# The density and Debye temperature of crystals that contain tellurium

The density and Debye temperature of 13 crystals that contain tellurium were calculated with vdW-DF-cx by means of SIESTA 5.4.2. The values are reported in the table below.

| crystal | structure | density (g/cm³) | elastic Debye temperature (K) |
|---|---|---|---|
| Mg3Te2Se | Immm | 4.556 | 322.39 |
| MgTe | rock salt | 4.739 | 294.19 |
| GeTe | R3m | 5.994 | 273.42 |
| YPbPTe | P4/mmm | 6.700 | 252.91 |
| Zn4TeSe3 | P-43m | 5.244 | 238.25 |
| Zn4Te3Se | P-43m | 5.421 | 230.40 |
| SnTe | rock salt | 6.346 | 211.81 |
| CdTe | rock salt | 7.220 | 205.85 |
| KNaAl2Te4 | I422 | 4.277 | 197.55 |
| NaGa2TlTe4 | I422 | 6.245 | 187.83 |
| In2CdTe4 | I-4 | 5.842 | 151.84 |
| CdTe | zinc blende | 5.821 | 148.74 |
| Cd4Te3Se | P-43m | 5.795 | 143.55 |

The Debye temperature ranges from 143.55 K for Cd4Te3Se to 322.39 K for Mg3Te2Se. For these crystals, knowledge of the density gives no clear indication of the Debye temperature. When the 4 crystals that contain cadmium are taken separately, their Debye temperatures average 162.50 K. The other crystals average 245.42 K.